Oxygen interstitials and their calculated density of states near the Fermi level and maximum shift of a host atom

Below are the density of states near the Fermi level and maximum shift of a host atom of 11 oxygen interstitials. All values were calculated at the PBE level with VASP 6.6.1.

| crystal | crystal structure | defect | DOS within 0.4 eV of the Fermi level (states/eV per atom) | max. shift of a host atom (Å) |
|---|---|---|---|---|
| Sb | R-3m | O interstitial, cell of 33 atoms | 0.234 | 0.491 |
| HfN | NiAs type | O interstitial, −3% biaxial strain in the (0001) plane, cell of 37 atoms | 0.260 | 0.261 |
| CuAu7 | C2/m | O interstitial, cell of 25 atoms | 0.303 | 0.420 |
| ZrTiN2 | R-3m | O interstitial, cell of 29 atoms | 0.356 | 0.298 |
| Mg14ZnAl | Amm2 | O interstitial, cell of 33 atoms | 0.392 | 0.085 |
| InHg | R-3m | O interstitial, cell of 33 atoms | 0.399 | 0.833 |
| Al6Co5Ru | P4/mmm | O interstitial, cell of 25 atoms | 0.456 | 0.390 |
| Ti2O | CdI2 type | O interstitial, cell of 28 atoms | 0.475 | 0.092 |
| IrO2 | P4_2/mnm | O interstitial, cell of 25 atoms | 0.480 | 0.698 |
| NbW2 | I4/mmm | O interstitial, cell of 28 atoms | 0.481 | 0.308 |
| PtOsO4 | Cmmm | O interstitial, cell of 25 atoms | 0.504 | 0.588 |

The density of states near the Fermi level ranges from 0.234 states/eV per atom for the O interstitial in Sb to 0.504 states/eV per atom for the O interstitial in PtOsO4. In this set of crystals, the maximum shift of a host atom and the density of states near the Fermi level do not appear to be related in any clear way. For the 3 crystals that contain oxygen, the density of states near the Fermi level averages 0.486 states/eV per atom. The remaining crystals average 0.360 states/eV per atom.